# Films that contain tin: density of states near the Fermi level and surface energy

Scope: 10 films that contain tin. Quantities: density of states near the Fermi level and surface energy. All were calculated with PBEsol in FLEUR.

| crystal | crystal structure | film | DOS within 0.2 eV of the Fermi level (states/eV per atom) | surface energy (J/m²) |
|---|---|---|---|---|
| SnSb(001) | rock salt | 9.1 Å | 0.6 | 0.393 |
| MnCoSn2(110) | Heusler | 8.9 Å | 0.7 | 0.449 |
| ZnNiSn2(10-10) | P-3m1 | 14.4 Å | 0.4 | 0.958 |
| In6Sn(100) | C2/m | 11.2 Å | 0.6 | 0.509 |
| InAuSn(0001) | R-3m | 22.9 Å | 0.4 | 0.496 |
| Ti2HgSn(110) | Pmmm | 4.8 Å | 1.3 | 1.240 |
| YSn3(111) | Cu3Au type | 8.1 Å | 0.5 | 0.538 |
| MgNi2Sn(110) | Heusler | 8.6 Å | 0.6 | 1.161 |
| AuSn(10-10) | NiAs type | 15.0 Å | 0.4 | 0.691 |
| CoPdSn2(10-10) | P-3m1 | 13.6 Å | 0.6 | 1.232 |

In this table the surface energy and the density of states near the Fermi level show no clear relation.